Listed below are 11 nitrogen-doped crystals that contain oxygen together with their gap between filled and empty levels and maximum atomic spin moment. All values were calculated with HSE06 using VASP 6.6.1. Prior to these calculations, the structures were relaxed with PBEsol.

| crystal | crystal structure | defect | gap between filled and empty levels (eV) | max. spin moment of an atom (μB) |
|---|---|---|---|---|
| HfSiO4 | P-6m2 | N-doped, cell of 36 atoms | 2.54 | 0.6 |
| BaSnO3 | I4/mcm | N-doped, cell of 30 atoms | 1.93 | 0.6 |
| TiO2 | P4_2/mnm | N-doped, −1.2% biaxial strain in the (001) plane, cell of 24 atoms | 2.10 | 0.6 |
| SnSiO4 | Cmmm | N-doped, cell of 24 atoms | 2.61 | 0.6 |
| YTaO4 | P2_1 | N-doped, cell of 24 atoms | 2.49 | 0.5 |
| Bi2SeO2 | I4/mmm | N-doped, cell of 25 atoms | 0.00 | 0.2 |
| LiO | P-62m | N-doped, cell of 36 atoms | 1.40 | 0.5 |
| SrLi2Nb2O7 | Cmcm | N-doped, cell of 24 atoms | 1.04 | 0.5 |
| Ca3SiO5 | R3m | N-doped, cell of 27 atoms | 1.19 | 0.6 |
| Cs3CuO | P6_3/mmc | N-doped, cell of 30 atoms | 1.80 | 0.6 |
| MgZnO2 | Amm2 | N-doped, −0.5% biaxial strain in the (10-10) plane, cell of 32 atoms | 0.00 | 0.3 |

A tendency can be seen for the gap between filled and empty levels to be larger in crystals whose maximum atomic spin moment is larger. N-doped Ca3SiO5 and N-doped YTaO4 go against this. Although the maximum atomic spin moment of N-doped Ca3SiO5 (0.6 μB) is larger than that of N-doped YTaO4 (0.5 μB), a smaller gap between filled and empty levels is obtained for N-doped Ca3SiO5: 1.19 eV against 2.49 eV.